### Formation energy and mean nearest-neighbour distance of crystals of four elements

The following 11 crystals of four elements are listed with their formation energy and mean nearest-neighbour distance, as calculated in UPET with PET-OMat-S.

\begin{tabular}{lrr}
\hline
crystal & formation energy (eV/atom) & mean nearest-neighbour distance (Å) \\
\hline
MnFeCo3Pd3 (P4mm) & -0.052 & 2.5277 \\
LuAu2B2C (I4/mmm) & -0.084 & 1.9588 \\
InAsTeS2 (Imm2) & -0.117 & 2.4835 \\
Ga3InSb3As (Cm) & -0.156 & 2.6242 \\
Al2In3Sb3P2 (Imm2) & -0.160 & 2.6331 \\
CaLiAlP2 (Pmmm) & -0.314 & 2.5601 \\
Zr2HfNbSi4 (Pmm2) & -0.477 & 2.6853 \\
Pt5IrSi5Ge (Pm) & -0.561 & 2.4445 \\
Ti4AlSnC2 (P-6m2) & -0.738 & 2.3266 \\
YSc3Al2N6 (Pmm2) & -1.544 & 2.1528 \\
CsRbSn2Cl6 (P4/mmm) & -1.595 & 3.0326 \\
\hline
\end{tabular}

In this table, mean nearest-neighbour distance does not follow formation energy in any clear way. Formation energy ranges from -1.595 eV/atom for CsRbSn2Cl6 to -0.052 eV/atom for MnFeCo3Pd3.